**Minimum direct gap, mean nearest-neighbour distance and density in crystals of space group P6_3/mmc**

The minimum direct gap, mean nearest-neighbour distance and density shown here were calculated for 8 crystals of space group P6_3/mmc with GPAW 26.7.0 at the WC level. Unlike the other values, the mean atomic mass comes directly from the formula.

| crystal | minimum direct gap (eV) | mean nearest-neighbour distance (Å) | mean atomic mass (u) | density (g/cm³) |
|---|---|---|---|---|
| RbCl | 4.765 | 3.212 | 60 | 2.30 |
| AlInO3 | 2.609 | 1.943 | 38 | 5.76 |
| GaAgO2 | 1.804 | 2.029 | 52 | 7.18 |
| GaInO3 | 1.591 | 2.006 | 47 | 6.57 |
| GaCuO2 | 1.526 | 1.892 | 41 | 6.15 |
| ScN | 1.065 | 2.131 | 29 | 3.73 |
| Si | 0.973 | 2.350 | 28 | 2.32 |
| CaGa2P2 | 0.780 | 2.526 | 48 | 3.84 |

Density and mean nearest-neighbour distance mostly change in opposite directions, with higher densities going along with smaller mean nearest-neighbour distances. Compare GaAgO2 and AlInO3. With 7.18 g/cm³, the density of GaAgO2 is higher than the 5.76 g/cm³ of AlInO3, yet its mean nearest-neighbour distance, 2.029 Å, is larger than 1.943 Å. For RbCl the density is 2.30 g/cm³, for Si it is 2.32 g/cm³, almost the same. The mean nearest-neighbour distance, by contrast, is 3.212 Å for RbCl and 2.350 Å for Si. RbCl and GaCuO2 mark the two ends of the range in mean nearest-neighbour distance, with 3.212 Å and 1.892 Å.